The table lists the density of states near the Fermi level, formation energy and volume per atom of 13 crystals that contain germanium. All values come from calculations with r2SCAN in the unnamed code.

```
crystal        structure  DOS within 0.2 eV of the Fermi level (states/eV per atom)  formation energy (eV/atom)  volume per atom (Å³)
Ti4InGeC2          P-6m2                                                      0.395                     -0.8749                  14.2
ZrTiGe2             R-3m                                                      0.224                     -0.6952                  18.9
ZrPtGe2           P4/nmm                                                      0.482                     -0.6571                  17.4
ThGe2           I4_1/amd                                                      0.518                     -0.5571                  22.9
Pt6SiGe2             P-6                                                      0.193                     -0.4507                  15.2
HfSiGe              F222                                                      0.290                     -0.4386                  16.8
LiGaGe            P6_3mc                                                      0.026                     -0.3189                  17.1
CoNi3SiGe3            Pm                                                      0.304                     -0.2797                  12.8
PtGeAs      half-Heusler                                                      0.438                     -0.2090                  18.6
IrGe                C2/m                                                      0.324                     -0.2089                  16.0
Sc2Ge2B           I4/mmm                                                      0.483                     -0.1793                  19.3
CdGeAsP              R3m                                                      0.314                      0.0380                  24.5
GeSnPb3               Cm                                                      0.207                      0.1899                  36.6
```

No crystal here exceeds ThGe2 in density of states near the Fermi level (0.518 states/eV per atom), and none falls below LiGaGe (0.026 states/eV per atom). No clear pattern connects the volumes per atom in this table with the densities of states near the Fermi level. Compare ZrPtGe2 and LiGaGe. Their volumes per atom almost agree, 17.4 Å³ against 17.1 Å³, but their densities of states near the Fermi level differ clearly, 0.482 states/eV per atom against 0.026 states/eV per atom.